Below are the volume per atom, maximum zone-centre phonon frequency without LO shift and density of 9 crystals of space group C2, obtained from MACE-MPA-0+D3(BJ) calculations in MACE. The mean atomic mass requires no calculation, since the formula alone fixes it.

```
crystal    volume per atom (Å³)  max. phonon at Γ, no LO shift (cm⁻¹)  mean atomic mass (u)  density (g/cm³)
InAuP2O6                  14.62                                1017.3                 46.97            5.337
SiPbBr6                   34.47                                 324.0                 89.34            4.304
NbI2O                     27.62                                 430.6                 90.68            5.452
InCuP2O6                  13.22                                1006.4                 33.63            4.223
Nb2ZnCdO7                 14.57                                 781.9                 43.24            4.927
GeC2O6                     9.44                                1075.4                 21.41            3.766
InAgP2O6                  13.87                                 966.6                 38.06            4.558
SiPbI6                    39.02                                 270.9                124.59            5.302
LaScHf2O7                 15.55                                 758.4                 59.35            6.338
```

The volume per atom broadly decreases as the maximum zone-centre phonon frequency without LO shift increases across the table. InAuP2O6 is an exception: its maximum zone-centre phonon frequency without LO shift is higher than that of InAgP2O6 (1017.3 cm⁻¹ against 966.6 cm⁻¹), yet its volume per atom is larger (14.62 Å³ against 13.87 Å³). The 3 crystals that contain indium have a mean maximum zone-centre phonon frequency without LO shift of 996.8 cm⁻¹, the others one of 606.9 cm⁻¹.

Some of the crystals considered exist only on paper, and calculations of this kind cannot show whether all of them can be made.